### Computed Poisson's ratio, mean nearest-neighbour distance, shear modulus and elastic constant C12 for crystals of space group Pm-3m

The table lists the Poisson's ratio, mean nearest-neighbour distance, shear modulus and elastic constant C12 of 13 crystals of space group Pm-3m, all calculated with PET-OMAD-S in UPET 0.3.1.

```
crystal,Poisson's ratio,mean nearest-neighbour distance (Å),shear modulus (GPa),C12 (GPa)
Sc3ZrN4,0.17,2.242,173.04,83.0
ZrV3C4,0.24,2.139,169.35,132.5
Sc3AlN4,0.19,2.193,167.24,112.2
Sc3GaN4,0.19,2.210,152.10,100.8
Zr3HfCN3,0.24,2.283,146.37,94.6
AlIn3N4,0.25,2.270,113.68,136.8
GaIn3N4,0.25,2.285,106.46,127.2
Sc3AlC,0.17,2.419,81.84,37.0
Ti3InC,0.27,2.273,79.05,78.4
Y3PbC,0.18,2.630,63.24,28.2
Lu3ZrP4,0.27,2.688,46.52,22.8
Sr3SbN,0.16,2.778,44.01,18.3
Sc3GaSi,0.23,2.659,39.21,2.5
```

The elastic constant C12 ranges from 2.5 GPa for Sc3GaSi to 136.8 GPa for AlIn3N4. Where the mean nearest-neighbour distance is larger, the elastic constant C12 is usually lower. With a mean nearest-neighbour distance of 2.285 Å, GaIn3N4 exceeds Sc3ZrN4 (2.242 Å) in this respect, yet the elastic constant C12 of GaIn3N4, 127.2 GPa, is higher than that of Sc3ZrN4, 83.0 GPa.